The density and volume per atom of 15 crystals of space group P6_3/mmc have been calculated with LDA, using VASP 6.6.1. The results are collected in the following table. Unlike the other columns, the mean atomic mass follows directly from the formula.

| crystal | density (g/cm³) | volume per atom (Å³) | mean atomic mass (u) |
|---|---|---|---|
| K3As | 2.3 | 34.1 | 48.05 |
| K2Te | 3.3 | 34.2 | 68.60 |
| NbP | 5.5 | 18.8 | 61.94 |
| InSe | 5.7 | 28.1 | 96.90 |
| Zr2S | 6.1 | 19.4 | 71.50 |
| RuSi | 6.5 | 16.4 | 64.58 |
| ZrNb2C | 7.6 | 15.8 | 72.26 |
| In | 7.7 | 24.6 | 114.82 |
| Ru2B3 | 8.5 | 9.1 | 46.91 |
| Nb2SnC | 8.6 | 15.3 | 79.13 |
| HfP | 10.1 | 17.2 | 104.73 |
| HfMn2 | 12.2 | 13.1 | 96.12 |
| MnGaPt | 12.9 | 13.7 | 106.58 |
| OsB2 | 13.2 | 8.9 | 70.62 |
| Ir2Si | 17.0 | 13.4 | 137.51 |

A tendency is seen for the density to fall as the volume per atom rises: a larger volume per atom mostly goes with a lower density. Against the trend, a larger volume per atom is found for MnGaPt than for Ru2B3 (13.7 Å³ and 9.1 Å³), whereas the density of MnGaPt is higher: 12.9 g/cm³, compared with 8.5 g/cm³. That MnGaPt is denser than Ru2B3 despite its larger volume per atom follows from the masses of the atoms. On average they weigh 106.58 u in MnGaPt and 46.91 u in Ru2B3, and since density is mean atomic mass over volume per atom, the heavier atoms of MnGaPt decide the comparison. The smallest volume per atom was calculated for OsB2 and the largest for K2Te, with values of 8.9 Å³ and 34.2 Å³ respectively.